Computed net spin moments per atom for crystals that contain chromium

For 13 crystals that contain chromium, the net spin moments per atom have been calculated with HSEsol, using VASP 6.6.1. The results are collected in the table below. All calculations start from structures that had previously been relaxed with PBEsol. Unlike the other columns, the mean atomic mass was not calculated but derived from the formula.

```
crystal     structure  net moment per atom (μB)  mean atomic mass (u)
Cr2O3            R-3c                      0.00                  30.4
MnCr2O4        I4_1md                      0.00                  31.8
SrCr7O12         Im-3                      1.00                  32.2
SrCaCr2O5        Pmmm                      0.66                  34.6
Cr2CuS4        spinel                      0.73                  42.3
LiCrPBr          P3m1                      0.75                  42.5
Li2CrSe2        P-4m2                      0.80                  44.8
CrCuS2            R3m                      0.75                  44.9
CrAgS2          P-3m1                      0.75                  56.0
Cr2GaCuSe6         R3                      0.45                  71.1
Cr2CdSe4       spinel                      0.86                  76.0
Cr2SbTe         P-6m2                      1.74                  88.3
CrPb2          P6_222                      1.54                 155.5
```

Averaged over the 4 crystals that contain oxygen, the net spin moment per atom is 0.42 μB. For the remaining crystals the mean is 0.93 μB. A larger net spin moment per atom is, for the most part, accompanied by a higher mean atomic mass. This does not hold for SrCr7O12 and Cr2GaCuSe6. The net spin moment per atom is 1.00 μB for SrCr7O12 and 0.45 μB for Cr2GaCuSe6, while the mean atomic mass is 32.2 u and 71.1 u, so the mean atomic mass of SrCr7O12 is lower.